The table below lists the calculated ionisation energy, electron affinity and band gap of 15 films that contain selenium, obtained with PBE+D3(BJ) in VASP 6.6.1. The crystal structures had been relaxed beforehand with PBE.

| crystal | crystal structure | film | ionisation energy (eV) | electron affinity (eV) | band gap (eV) |
|---|---|---|---|---|---|
| SnSeS(110) | Imma | 8.1 Å | 5.83 | 5.16 | 0.7 |
| HgSe(110) | zinc blende | 11.1 Å | 5.31 | 5.00 | 0.3 |
| ZnIn2Se4(101) | I-42m | 15.7 Å | 5.75 | 4.87 | 0.9 |
| InAgSe2(110) | I-42d | 10.9 Å | 5.62 | 4.70 | 0.9 |
| ZnHgSe2(11-20) | R3m | 8.5 Å | 5.59 | 4.56 | 1.0 |
| ZnHgSeS(11-20) | P3m1 | 8.3 Å | 5.85 | 4.51 | 1.3 |
| ZnHgTeSe(11-20) | R3m | 8.8 Å | 5.29 | 4.25 | 1.0 |
| CdSe(110) | zinc blende | 6.6 Å | 5.66 | 4.20 | 1.5 |
| AlAgSeS(010) | Cc | 8.3 Å | 5.74 | 3.97 | 1.8 |
| Si4SeO7(110) | – | 12 Å, Se at the surface | 6.56 | 3.89 | 2.7 |
| NaBiSeS(100) | Pmn2_1 | 8.4 Å | 4.51 | 3.89 | 0.6 |
| BiSeI(010) | Pnma | 8.4 Å | 5.74 | 3.82 | 1.9 |
| Zn3TeSeS(010) | Cm | 8.2 Å | 5.64 | 3.67 | 2.0 |
| NaGaSe2(101) | I4/mcm | 9.9 Å | 5.37 | 3.46 | 1.9 |
| KAg3Se2(110) | C2/m | 12.7 Å | 4.79 | 3.28 | 1.5 |

There is a general trend for the electron affinity to be smaller where the band gap is larger. ZnHgSe2(11-20) does not fit this tendency: its band gap is larger than that of NaBiSeS(100) (1.0 eV against 0.6 eV), yet its electron affinity is larger (4.56 eV against 3.89 eV). The band gap spans from 0.3 eV for HgSe(110) up to 2.7 eV for Si4SeO7(110). On average, the band gap comes to 0.9 eV for the 4 crystals that contain mercury and to 1.5 eV for the others.